**Table of distance to the site's neighbours and change in volume per atom for point defects in crystals that contain selenium**

Below you'll find 12 point defects in crystals that contain selenium with their distance to the site's neighbours and change in volume per atom. These are calculated values. The method was PBE+D3(BJ), run in Quantum ESPRESSO 7.5.

```
crystal      crystal structure                      defect  mean distance to neighbours (Å)  change in volume (%)
Bi3Se4                    R-3m                       25% P                             2.91                 -4.51
Cd2HgTe2Se                P3m1                      25% As                             2.62                 -4.09
In4Se3S                   P3m1  Zn-doped, cell of 32 atoms                             2.46                 -2.07
GaIn3Se3S                 P3m1   C-doped, cell of 32 atoms                             2.01                 -1.91
GaIn3TeSe3                P3m1   I-doped, cell of 32 atoms                             2.84                  0.32
Ga3InSe2S2                P3m1                    12.5% Br                             2.69                  1.08
GaTlTeSe                 P-6m2  Sn-doped, cell of 32 atoms                             2.81                  1.23
Al2SeS                   P-6m2  Sb-doped, cell of 32 atoms                             2.68                  1.28
BiSb3Se6                   R3m                    4.17% Br                             2.98                  1.30
BiSb3Te4Se2                 P1  Br-doped, cell of 30 atoms                             3.08                  1.43
GaInSeS                   P3m1                    12.5% Sb                             2.61                  2.37
GaInTeSe                   R3m                      25% Br                             2.79                  3.04
```

In this set, the distance to the site's neighbours doesn't follow the change in volume per atom in any clear direction. 3 crystals in the table contain bismuth. Their mean distance to the site's neighbours is 2.99 Å, against 2.61 Å for the others.